Calculated values of formation energies across crystals that contain lithium

For 8 crystals that contain lithium, we report the formation energies as obtained from calculations with RPA@r2SCAN, run in VASP 6.6.1. Structural relaxation was done in a separate, earlier step with r2SCAN, and the values here were computed on the resulting structures. The column with the mean atomic mass is taken from the formula of each crystal rather than from the calculations.

| crystal | structure | mean atomic mass (u) | formation energy (eV/atom) |
|---|---|---|---|
| KLiTa2O6 | Fm-3m | 50.39 | -2.80 |
| LiAlSe2 | R3m | 47.97 | -1.19 |
| Li2TaNbO6 | R3 | 38.37 | -2.80 |
| Li2CuPS4 | I-4 | 29.58 | -0.92 |
| LiCSN | R3m | 16.25 | -0.45 |
| LiAlC | half-Heusler | 15.31 | -0.27 |
| LiBO2 | I-42d | 12.44 | -2.61 |
| LiN3 | C2/m | 12.24 | 0.00 |

Looking at the formation energy and the mean atomic mass side by side, one tends to fall as the other rises: a higher formation energy mostly comes with a lower mean atomic mass. An example that runs the other way is Li2CuPS4, whose formation energy of -0.92 eV/atom is higher than the -2.61 eV/atom of LiBO2, while its mean atomic mass, 29.58 u, is higher than the 12.44 u found for LiBO2.